# Poisson's ratio and transverse speed of sound of crystals that contain selenium, calculated values

This entry collects the Poisson's ratio and transverse speed of sound of 12 crystals that contain selenium. The values are results of PET-OMat-S calculations performed with UPET.

```
crystal,structure,Poisson's ratio,transverse speed of sound (km/s)
FeSeS,P2_12_12,0.19,4.09
BeSe,wurtzite,0.21,3.61
BeSe,rock salt,0.21,3.15
Sn3PbSeS3,P4/mmm,0.30,2.05
GaIn3Hg2Se8,C2,0.27,1.57
Mg3CdTe2Se2,Pmmm,0.24,2.50
CdHg5Se6,Pm,0.34,1.42
Na6ZnSe2S2,Cmc2_1,0.31,2.10
Zn2Cd6Se5S3,Cm,0.34,1.89
Cd3SeS2,P-3m1,0.29,2.30
Zn4TeSe3,P-43m,0.28,2.24
ZnCd6HgSe8,P1,0.34,1.70
```

Crystals with a higher Poisson's ratio tend, on the whole, to have a lower transverse speed of sound. The tendency does not hold for Na6ZnSe2S2 and GaIn3Hg2Se8. With a Poisson's ratio of 0.31, Na6ZnSe2S2 lies above GaIn3Hg2Se8 at 0.27, yet the transverse speed of sound of Na6ZnSe2S2 is higher, with 2.10 km/s against 1.57 km/s. Averaged over the 4 crystals that contain zinc, the Poisson's ratio amounts to 0.32. For the others, the average is 0.26.